## Calculated formation energy, volume per atom and density, crystals that contain oxygen

We calculate formation energy, volume per atom and density for 10 crystals that contain oxygen with SevenNet-l3i5+D3(BJ), running SevenNet, and list the results below. The mean atomic mass is not a calculated result. It follows directly from the formula.

```
crystal    structure  formation energy (eV/atom)  volume per atom (Å³)  density (g/cm³)  mean atomic mass (u)
ZrTiPb2O6       Imm2                       -2.42                 13.68            7.886                    65
BaTi2PbO6       P4mm                       -2.77                 12.92            6.894                    54
Hf2In2O7        C2/m                       -2.56                 15.28            6.904                    64
Lu2YTiO6         R32                       -3.27                 13.39            7.228                    58
MgTi2O5         Cmcm                       -3.03                 11.46            3.625                    25
Nb2O5           Pmmn                       -2.50                 14.48            4.356                    38
LaAlO3          Imma                       -3.43                 10.91            6.513                    43
Zr3HfO8        P-4m2                       -3.43                 11.38            7.056                    48
ScNbO4          Cmmm                       -2.99                 12.11            4.615                    34
Nb2O5         I4/mmm                       -2.34                 19.50            3.233                    38
```

We see a general tendency for a higher density to go with a higher mean atomic mass. Not every pair follows the pattern. For ScNbO4 and Nb2O5 (I4/mmm), the densities are 4.615 g/cm³ and 3.233 g/cm³, so ScNbO4 has the higher density, yet the mean atomic masses are 34 u and 38 u, and the mean atomic mass of ScNbO4 is the lower one.

Although the atoms of Nb2O5 (I4/mmm) are heavier than those of ScNbO4, Nb2O5 (I4/mmm) has the lower density. The reason is the volume per atom: 19.50 Å³ for Nb2O5 (I4/mmm) against 12.11 Å³ for ScNbO4. Density is the mean atomic mass divided by that volume. The density is highest for ZrTiPb2O6 (7.886 g/cm³) and lowest for Nb2O5 (I4/mmm) (3.233 g/cm³). We split the table: 3 crystals contain niobium and average 4.068 g/cm³ for the density, the remaining ones 6.587 g/cm³.